Crystals of space group I-42m that contain selenium, calculated maximum zone-centre phonon frequency without LO shift, elastic constant C12 and lattice parameter c

This table contains 16 crystals of space group I-42m that contain selenium and their maximum zone-centre phonon frequency without LO shift, elastic constant C12 and lattice parameter c, each calculated with PET-OMat-S in UPET 0.3.1.

\begin{tabular}{lrrr}
\hline
crystal & max. phonon at Γ, no LO shift (cm⁻¹) & C12 (GPa) & c (Å) \\
\hline
TiCoCu2Se4 & 293.0 & 65.13 & 11.13 \\
ScZn2CuSe4 & 271.9 & 47.92 & 11.74 \\
Ga2NiSe4 & 247.2 & 28.18 & 11.51 \\
Rb3SbSe4 & 238.9 & 9.56 & 13.82 \\
MgAl2Se4 & 403.9 & 40.08 & 11.94 \\
Ca2GaCuSe4 & 230.0 & 36.43 & 12.42 \\
CaCu2GeSe4 & 256.5 & 50.10 & 10.29 \\
CoCu2PbSe4 & 245.7 & 51.30 & 10.97 \\
TaCu3Se4 & 253.9 & 57.30 & 11.21 \\
Mn2GaAgSe4 & 226.6 & 44.30 & 11.43 \\
Mg2AlCuSe4 & 337.4 & 44.08 & 11.57 \\
HfCoCu2Se4 & 224.2 & 62.61 & 11.21 \\
MgGa2Se4 & 273.0 & 37.33 & 11.87 \\
Zn2AlCuSe4 & 336.2 & 47.33 & 11.30 \\
NbCu3Se4 & 281.0 & 58.17 & 11.21 \\
Ag3AsSe4 & 227.8 & 39.45 & 11.74 \\
\hline
\end{tabular}

The elastic constant C12 varies without clear dependence on the maximum zone-centre phonon frequency without LO shift in this table. Averaged over the 3 crystals that contain aluminium, the maximum zone-centre phonon frequency without LO shift is 359.2 cm⁻¹, against 251.5 cm⁻¹ for the rest.